**Calculated volume per atom and density for crystals of three elements**

For 16 crystals of three elements, the table gives the volume per atom and density as calculated with PET-OMat-S+D3(BJ) using UPET 0.3.1. The column of mean atomic mass is taken from the formula of each crystal.

| crystal | mean atomic mass (u) | volume per atom (Å³) | density (g/cm³) |
|---|---|---|---|
| AlGa4N5 (Cm) | 37.59 | 11.29 | 5.53 |
| CuIrF8 (Imm2) | 40.77 | 13.49 | 5.02 |
| Bi2Se2S (R-3m) | 121.59 | 27.29 | 7.40 |
| Cd2SeS (P-4m2) | 83.96 | 26.90 | 5.18 |
| MoSeS (Cm) | 68.99 | 18.55 | 6.18 |
| CuAs2O4 (P4_2/mbc) | 39.63 | 15.04 | 4.38 |
| In2SeS (Cm) | 85.17 | 27.78 | 5.09 |
| ZrSiO4 (Amm2) | 30.55 | 22.66 | 2.24 |
| BeSO4 (I-4) | 17.51 | 11.63 | 2.50 |
| BeGa2O4 (P2_1/m) | 30.35 | 11.47 | 4.39 |
| BaTiO3 (cubic perovskite) | 46.64 | 12.86 | 6.02 |
| Na2ZnSe2 (Ibam) | 53.86 | 22.85 | 3.91 |
| SrZrO3 (cubic perovskite) | 45.37 | 14.29 | 5.27 |
| Ba4CaO5 (I4/mmm) | 66.94 | 20.26 | 5.49 |
| Ba4Bi2O (I4/mmm) | 140.47 | 37.20 | 6.27 |
| TiGeO4 (Cmmm) | 30.75 | 10.08 | 5.07 |

As a rule, the density is higher where the mean atomic mass is higher, with some exceptions. Compared with BaTiO3, In2SeS has the higher mean atomic mass (85.17 u against 46.64 u) and still the lower density (5.09 g/cm³ against 6.02 g/cm³). Density equals the mean atomic mass divided by the volume per atom. For In2SeS the volume per atom is 27.78 Å³, against 12.86 Å³ for BaTiO3, which outweighs its heavier atoms and makes In2SeS the less dense crystal. Likewise, Na2ZnSe2 does not follow the tendency relative to AlGa4N5. Its mean atomic mass is higher (53.86 u against 37.59 u), and its density is nevertheless lower (3.91 g/cm³ against 5.53 g/cm³). Na2ZnSe2 is less dense than AlGa4N5 although its atoms are heavier. The reason is the larger volume per atom, 22.85 Å³ against 11.29 Å³, since density is the mean atomic mass divided by the volume per atom. With almost equal mean atomic mass, 30.55 u for ZrSiO4 and 30.35 u for BeGa2O4, the two differ clearly in density: 2.24 g/cm³ against 4.39 g/cm³. At 7.40 g/cm³, the density of Bi2Se2S is the highest in the table. That of ZrSiO4, at 2.24 g/cm³, is the lowest.